Using the unnamed code at the HSE06 level, the distance to the site's neighbours, density of states near the Fermi level and change in volume per atom were obtained for 9 point defects in crystals that contain indium. They are listed below.

| crystal | crystal structure | defect | mean distance to neighbours (Å) | DOS within 0.4 eV of the Fermi level (states/eV per atom) | change in volume (%) |
|---|---|---|---|---|---|
| Ca2In8Ag | P4/mmm | Zn-doped, cell of 44 atoms | 3.26 | 0.373 | -0.945 |
| InSb | Cmcm | 16.7% Ga | 3.18 | 0.300 | -2.124 |
| Zr6In2Co | P-62m | Ta-doped, cell of 27 atoms | 3.18 | 0.816 | -1.098 |
| Ti2In5 | P4/mbm | Nb-doped, cell of 28 atoms | 3.01 | 0.451 | -0.022 |
| In2Pt | antifluorite | 25% Sn | 2.97 | 0.269 | 6.639 |
| InAs | rock salt | Sn-doped, cell of 32 atoms | 2.84 | 0.492 | 0.295 |
| InNi | CsCl type | Al-doped, cell of 32 atoms | 2.56 | 0.317 | -1.240 |
| InP | rock salt | Si-doped, cell of 32 atoms | 2.47 | 0.373 | -1.556 |
| Zr2InN | P6_3/mmc | P-doped, cell of 32 atoms | 2.43 | 0.335 | 2.955 |

No consistent trend connects the distance to the site's neighbours with the change in volume per atom in the table. The largest distance to the site's neighbours belongs to Zn-doped Ca2In8Ag (3.26 Å) and the smallest to P-doped Zr2InN (2.43 Å).